For 14 point defects in crystals that contain arsenic, the table gives defect formation energy, outward shift of the neighbours and maximum shift of a host atom. The values come from SevenNet-0 calculations that I run in SevenNet.

```
crystal	crystal structure	defect	defect formation energy (eV)	mean outward shift of neighbours (Å)	max. shift of a host atom (Å)
Ga2SbAs	P-4m2	Sb vacancy, cell of 31 atoms	1.8	-0.525	0.74
In3AsP2	Imm2	As vacancy, cell of 29 atoms	1.7	-0.428	0.48
Al5As2P3	R3m	As vacancy (site 2 of 2), cell of 29 atoms	3.1	-0.418	0.46
GaIn4As5	R3m	As vacancy (site 5 of 5), cell of 29 atoms	1.5	-0.411	0.45
Ga5SbAs4	R3m	Ga vacancy (site 3 of 5), cell of 29 atoms	0.9	-0.333	0.35
AlGa5As6	P3m1	Ga vacancy (site 2 of 5), cell of 35 atoms	2.2	-0.277	0.33
GaAl3As4	Pm	Al vacancy (site 3 of 6), cell of 31 atoms	2.4	-0.237	0.26
Al4As3P	Amm2	Al vacancy (next to 2 As and 2 P), cell of 31 atoms	2.8	-0.228	0.29
RbMg4ScAs4	P2/m	Mg vacancy (7-fold site), cell of 29 atoms	1.9	-0.116	0.53
Ga6AsP5	Cm	Ga vacancy (site 3 of 6), cell of 35 atoms	1.6	-0.071	0.16
Nb2AsP	Cm	P vacancy (site 2 of 2), cell of 23 atoms	3.1	0.020	0.04
AlGaInAs3	Cm	In-on-Ga antisite (site 2 of 2), cell of 24 atoms	0.3	0.114	0.13
Ga4SbAs2P	Pm	Sb-on-As antisite (site 1 of 2), −2.4% biaxial strain in the (001) plane, cell of 32 atoms	0.6	0.137	0.15
In4AsP2N	R3m	P-on-N antisite, cell of 32 atoms	-1.6	0.282	0.31
```

The outward shift of the neighbours is largest for the P-on-N antisite in In4AsP2N, at 0.282 Å, and smallest for the Sb vacancy in Ga2SbAs, at -0.525 Å. Crystals with a larger outward shift of the neighbours mostly have a smaller maximum shift of a host atom, though not without exception. Against this tendency, the Mg vacancy in RbMg4ScAs4 has a larger outward shift of the neighbours than the Ga vacancy in Ga5SbAs4 (-0.116 Å against -0.333 Å) and yet a larger maximum shift of a host atom (0.53 Å against 0.35 Å).

The defect energies are for neutral defects, with atoms exchanged with the pure elements.